The substitution energy, density of states near the Fermi level and change in volume per atom of 10 oxygen-doped crystals that contain nitrogen were computed with r2SCAN in the unnamed code. The table collects the results.

```
crystal     crystal structure                                                             defect  substitution energy (eV)  DOS within 0.4 eV of the Fermi level (states/eV per atom)  change in volume (%)
W2MoN3                  P-6m2  O-doped, +2% biaxial strain in the (0001) plane, cell of 24 atoms                    -0.031                                                      0.492                   0.9
Ti6CN5                   C2/m                                          O-doped, cell of 24 atoms                    -1.626                                                      0.397                   0.3
ZrHf2Ta3N6               P3m1                                          O-doped, cell of 48 atoms                    -0.845                                                      0.290                   0.2
Ta3CN2                     Cm                                          O-doped, cell of 36 atoms                    -1.751                                                      0.366                   0.1
Ti2BrN                  P-6m2  O-doped, −1% biaxial strain in the (0001) plane, cell of 36 atoms                    -1.672                                                      0.518                   0.1
Zr2CN                    R-3m                                          O-doped, cell of 28 atoms                    -1.906                                                      0.244                   0.0
Sc3HfN4                 Pm-3m                                          O-doped, cell of 32 atoms                    -2.010                                                      0.149                  -0.1
Ti2N                 I4_1/amd                                          O-doped, cell of 30 atoms                    -1.456                                                      0.468                  -0.2
Ti6C5N                   C2/m                                          O-doped, cell of 36 atoms                    -3.983                                                      0.226                  -0.2
Y4TaN5                     I4                                          O-doped, cell of 40 atoms                    -2.149                                                      0.229                  -0.6
```

At 0.9 %, the change in volume per atom of O-doped W2MoN3 is the largest in the set. The change in volume per atom of O-doped Y4TaN5 is the smallest, at -0.6 %. The substitution energy and the change in volume per atom tend to rise together. The tendency does not hold for O-doped Ti2N and O-doped Ta3CN2. Although the substitution energy of O-doped Ti2N is higher (-1.456 eV against -1.751 eV), its change in volume per atom is smaller (-0.2 % against 0.1 %).

Each defect is neutral, and its energy is for atoms exchanged with the pure elements.